This table collects our PBE results for the defect formation energy and outward shift of the neighbours of 8 silicon vacancies. We run all calculations in VASP 6.6.1.

| crystal | crystal structure | defect | defect formation energy (eV) | mean outward shift of neighbours (Å) |
|---|---|---|---|---|
| HfTiTa2Si8 | Pm | Si vacancy (site 5 of 8), cell of 23 atoms | -0.26 | -0.079 |
| TiSi | Cmmm | Si vacancy, cell of 31 atoms | 0.93 | -0.013 |
| PdRuSi4 | R-3m | Si vacancy (4-fold site), cell of 23 atoms | 0.97 | 0.008 |
| CoNiSi4 | R-3m | Si vacancy (4-fold site), cell of 23 atoms | 1.87 | 0.022 |
| W3MoSi8 | Immm | Si vacancy (site 3 of 3), cell of 35 atoms | 2.52 | -0.034 |
| Pd6Si2Ge | P-6 | Si vacancy (site 2 of 2), cell of 26 atoms | 2.54 | -0.044 |
| Si7Ge3 | R3m | Si vacancy (site 1 of 7), cell of 29 atoms | 3.42 | -0.242 |
| Hf5Si3 | P6_3/mcm | Si vacancy, cell of 31 atoms | 3.90 | 0.000 |

The Si vacancy in CoNiSi4 has the largest outward shift of the neighbours in the table, 0.022 Å, and the Si vacancy in Si7Ge3 has the smallest outward shift of the neighbours, -0.242 Å. In this table, defect formation energy and outward shift of the neighbours show no clear relation.